Below are 13 crystals that contain antimony with their volume per atom, minimum direct gap, formation energy and effective electron mass. Each value was computed in Quantum ESPRESSO 7.5 at the PBEsol level.

```
crystal,structure,volume per atom (Å³),minimum direct gap (eV),formation energy (eV/atom),electron mass (mₑ)
LaSb5O12,R-3m,14.2,3.34,-1.7416,1.28
NbIn2SbO8,P2,12.1,2.52,-1.9462,0.37
Li3SbO4,I4/mmm,9.2,2.32,-1.8491,0.58
K3SbS4,I-43m,27.9,2.19,-0.8949,0.51
TaSbO5,Pm,13.7,1.97,-2.0501,0.47
MgVSbO6,Cm,11.7,1.95,-2.0379,3.64
Sn2Pb4Sb2O13,Imm2,14.2,1.72,-1.4660,0.28
BaCa2Sb2,P-3m1,37.6,1.43,-1.0656,0.50
Al2GaSbP2,I-4m2,22.9,1.01,-0.3058,0.36
Al4Sb3As,I-42m,27.4,0.99,-0.1903,0.18
Al3Sb2P,I-4m2,25.9,0.79,-0.2150,0.18
CuAgSb2Se4,Pmn2_1,24.3,0.73,-0.1662,0.55
AlGa2SbP2,I-4m2,22.7,0.49,-0.3103,0.10
```

The volume per atom is largest for BaCa2Sb2 and smallest for Li3SbO4. The two values are 37.6 Å³ and 9.2 Å³. A higher formation energy usually goes with a larger volume per atom in this table. Compare CuAgSb2Se4 and BaCa2Sb2. CuAgSb2Se4 has the higher formation energy, -0.1662 eV/atom against -1.0656 eV/atom. Its volume per atom, 24.3 Å³, is still smaller than the 37.6 Å³ of BaCa2Sb2. The 6 crystals that contain oxygen have a mean volume per atom of 12.5 Å³. The rest average 27.0 Å³.